# A look at maximum atomic spin moment and density of states near the Fermi level in crystals of three elements

The table below lists the maximum atomic spin moment and density of states near the Fermi level of 9 crystals of three elements, all calculated with PBE in SIESTA 5.4.2. For the geometry, an earlier relaxation with PBEsol was used.

| crystal | max. spin moment of an atom (μB) | DOS within 0.2 eV of the Fermi level (states/eV per atom) |
|---|---|---|
| TiCrN2 (P4/mmm) | 2.312 | 0.3 |
| Mn3Co3Sn2 (P-4m2) | 3.114 | 1.0 |
| Al3Co2Rh (P4/mmm) | 0.136 | 0.4 |
| Co3Ni3Cu2 (P-4m2) | 1.702 | 1.3 |
| Fe2Co3Pd3 (Fmmm) | 2.962 | 0.8 |
| Mn2Ni5Pt (P4/mmm) | 3.330 | 0.9 |
| MnNi2Hg (Heusler) | 3.713 | 0.6 |
| Mn3AuPd2 (Cmmm) | 3.869 | 0.6 |
| FeCo2Ni2 (C2/m) | 2.605 | 1.0 |

No crystal in the table exceeds the density of states near the Fermi level of Co3Ni3Cu2, at 1.3 states/eV per atom, and none falls below that of TiCrN2, at 0.3 states/eV per atom. Whatever the maximum atomic spin moment, the density of states near the Fermi level seems to go its own way in this table. Among the 4 crystals that contain nickel, the mean density of states near the Fermi level is 0.9 states/eV per atom. The remaining crystals average 0.6 states/eV per atom.